# Table of crystals of the WC type: lattice parameter a, maximum zone-centre phonon frequency without LO shift, minimum optical phonon frequency and density

This table covers 10 crystals of the WC type. For each, the lattice parameter a, maximum zone-centre phonon frequency without LO shift, minimum optical phonon frequency and density were computed with r2SCAN. VASP was used.

| crystal | a (Å) | max. phonon at Γ, no LO shift (cm⁻¹) | min. optical phonon at Γ (cm⁻¹) | density (g/cm³) |
|---|---|---|---|---|
| WP | 3.236 | 404 | 395.1 | 12.32 |
| MnCo | 2.441 | 318 | 214.8 | 9.36 |
| ZrSe | 3.580 | 235 | 227.3 | 7.02 |
| NbP | 3.333 | 367 | 312.1 | 6.43 |
| VN | 2.734 | 604 | 552.7 | 6.31 |
| NbAl | 2.926 | 342 | 177.9 | 5.80 |
| ZrS | 3.455 | 322 | 305.1 | 5.72 |
| ZrAl | 3.059 | 305 | 156.7 | 4.92 |
| TiS | 3.268 | 377 | 323.5 | 4.46 |
| MgZr | 3.045 | 234 | 111.1 | 4.32 |

The lattice parameter a ranges from 2.441 Å for MnCo to 3.580 Å for ZrSe. A clear link between lattice parameter a and minimum optical phonon frequency is not seen here. The crystals that contain zirconium number 4. A mean lattice parameter a of 3.285 Å is found for them, against 2.990 Å for the rest.